# Calculated longitudinal speed of sound, elastic constant C12 and lattice parameter c of crystals of space group I-4m2 that contain sulfur

For 10 crystals of space group I-4m2 that contain sulfur, the longitudinal speed of sound, elastic constant C12 and lattice parameter c were calculated with PBEsol. The calculations were run in GPAW 26.7.0, and the results are collected in the table below. Unlike the other columns, the mean atomic mass comes from the formula alone.

| crystal | longitudinal speed of sound (km/s) | mean atomic mass (u) | C12 (GPa) | c (Å) |
|---|---|---|---|---|
| Hg3Te2S | 2.88 | 148 | 28.83 | 18.723 |
| MgCd2Te2S | 3.60 | 89 | 27.25 | 18.622 |
| Zn2HgSe2S | 3.92 | 87 | 34.80 | 17.328 |
| BeCd2Te2S | 3.89 | 87 | 27.45 | 18.230 |
| Zn3Te2S | 4.15 | 81 | 27.80 | 17.344 |
| Mg2HgSe2S | 3.90 | 73 | 35.29 | 17.361 |
| Mg3Te2S | 4.15 | 60 | 28.07 | 18.120 |
| KMnAgS2 | 3.58 | 53 | 21.75 | 13.299 |
| MgCu2SeS2 | 4.83 | 49 | 49.79 | 15.992 |
| KLiMnS2 | 4.32 | 33 | 12.96 | 13.007 |

The longitudinal speed of sound ranges from 2.88 km/s for Hg3Te2S to 4.83 km/s for MgCu2SeS2. Where the longitudinal speed of sound is higher, the mean atomic mass is mostly lower. The tendency does not hold for Zn2HgSe2S and KMnAgS2: Zn2HgSe2S has the higher longitudinal speed of sound, 3.92 km/s against 3.58 km/s, but a higher mean atomic mass, 87 u against 53 u.